The table covers 12 crystals that contain hafnium. Its columns give the minimum direct gaps, as calculated with RPBE in GPAW. Structure relaxation was done earlier, with PBE. Unlike the other values, the mean atomic mass follows directly from the formula.

```
crystal	minimum direct gap (eV)	mean atomic mass (u)
Mg2HfSiO6 (R3)	5.0	35.1
Zr2HfGeO8 (P-42m)	3.9	46.8
Ba2ZrHfO6 (P4/mmm)	3.4	64.0
Hf3Si3N8 (R3)	2.8	52.3
Hf3SnO8 (Pmm2)	2.8	65.2
Na2Hf2O5 (P4/mmm)	2.7	53.7
HfTi2Pb3O9 (Pmm2)	2.4	69.3
NaLaHf2S6 (Amm2)	1.5	71.1
CsHf2AlS5O (Amm2)	1.5	69.3
Hf3Ge3N8 (R3)	1.3	61.8
HfCd2SnO6 (I4/m)	1.2	61.8
HfTiNi2Sn2 (Pmn2_1)	0.4	96.9
```

- Most crystals with a larger minimum direct gap show a lower mean atomic mass.
- Compare HfTi2Pb3O9 and HfCd2SnO6. The minimum direct gap is 2.4 eV for HfTi2Pb3O9 and 1.2 eV for HfCd2SnO6. The mean atomic mass is 69.3 u for HfTi2Pb3O9 and 61.8 u for HfCd2SnO6. So HfTi2Pb3O9 has the larger minimum direct gap but the higher mean atomic mass.
- The smallest minimum direct gap is found for HfTiNi2Sn2, with 0.4 eV. The largest is found for Mg2HfSiO6, with 5.0 eV.